For 8 crystals that contain aluminium I ran WC calculations in SIESTA. The table gives the resulting density and mean nearest-neighbour distance. I took the mean atomic mass from the formula, not from the calculations.

```
crystal     structure  density (g/cm³)  mean atomic mass (u)  mean nearest-neighbour distance (Å)
AlCu             R-3m            5.619                    45                               2.5891
Al3In            Cmmm            4.330                    49                               2.9607
Al3In           P-6m2            4.306                    49                               2.8688
AlNi        CsCl type            6.000                    43                               2.4880
Ti4AlCoN2       P-6m2            5.203                    38                               2.2208
Ti4AlN3      P6_3/mmc            4.840                    33                               2.1723
Zn2Al3GaO8       R-3m            4.950                    29                               1.9362
Al2Ga2As3P         Pm            4.131                    56                               2.4262
```

A higher mean atomic mass tends to go with a larger mean nearest-neighbour distance, though not in every case. Compare Al2Ga2As3P and AlCu. The mean atomic mass of Al2Ga2As3P is higher (56 u against 45 u), but its mean nearest-neighbour distance, 2.4262 Å, is smaller than that of AlCu, 2.5891 Å. Al3In (Cmmm) has the largest mean nearest-neighbour distance in the table, 2.9607 Å. Zn2Al3GaO8 has the smallest, 1.9362 Å.